**Notes on band gap and volume per atom of crystals that contain sodium**

For 13 crystals that contain sodium I calculated the band gap and volume per atom with LDA, using VASP. The results are in the table.

| crystal | structure | band gap (eV) | volume per atom (Å³) |
|---|---|---|---|
| NaCl | rock salt | 5.1 | 20.46 |
| Na3Lu | Cu3Au type | 0.0 | 30.67 |
| NaH | rock salt | 3.5 | 12.90 |
| Na2S | antifluorite | 2.5 | 21.72 |
| K3Na | Fm-3m | 0.0 | 55.03 |
| Na3HSe | Pm-3m | 2.9 | 17.11 |
| NaHF2 | R-3m | 6.9 | 10.94 |
| NaH | CsCl type | 0.6 | 11.86 |
| NaAl | CsCl type | 0.0 | 21.76 |
| NaAg | rock salt | 0.0 | 23.96 |
| Na2Au | I4/mcm | 0.0 | 23.14 |
| NaF | rock salt | 6.4 | 11.39 |
| Na3Hg | I4/mmm | 0.0 | 25.19 |

On the whole, the band gap is smaller where the volume per atom is larger. I note NaCl against NaH (CsCl type) as an exception: the volume per atom is 20.46 Å³ vs. 11.86 Å³, so the volume per atom of NaCl is larger, while its band gap, 5.1 eV, is larger than the 0.6 eV I get for NaH (CsCl type). K3Na has the largest volume per atom in the table, 55.03 Å³, and NaHF2 has the smallest volume per atom, 10.94 Å³. Mean volume per atom: 13.20 Å³ for the 4 crystals that contain hydrogen, 25.92 Å³ for the others.